## Worked example: mean nearest-neighbour distance and shear modulus of crystals of space group C2/m

Below are 12 crystals of space group C2/m. For each one the mean nearest-neighbour distance and shear modulus were calculated with PET-OMat-S, using UPET.

```
crystal       mean nearest-neighbour distance (Å)  shear modulus (GPa)
Ba5SeS4                                    3.2275                   23
Na2CdSnSe4                                 2.8209                   19
Al3Cu                                      2.6736                   30
Ni4WMo                                     2.5523                  101
CoCu4                                      2.5149                   59
ZrTiSn2S8                                  2.5120                   24
Al5NiCu4                                   2.4471                   64
LaMn2Ir2As12                               2.4351                   95
Y2Sc3N5                                    2.2639                  130
WMo5N6                                     2.1745                  216
Na2Cu2WO6                                  2.0231                   39
Ti3VO8                                     1.9578                  103
```

The mean nearest-neighbour distance and the shear modulus mostly move in opposite ways. A crystal with a larger mean nearest-neighbour distance usually has a lower shear modulus. The trend has exceptions. One is Ni4WMo. Its mean nearest-neighbour distance is 2.5523 Å, above the 2.0231 Å of Na2Cu2WO6. But its shear modulus, 101 GPa, is higher than the 39 GPa of Na2Cu2WO6. Ba5SeS4 has the largest mean nearest-neighbour distance in the table, 3.2275 Å. The smallest mean nearest-neighbour distance belongs to Ti3VO8, with 1.9578 Å.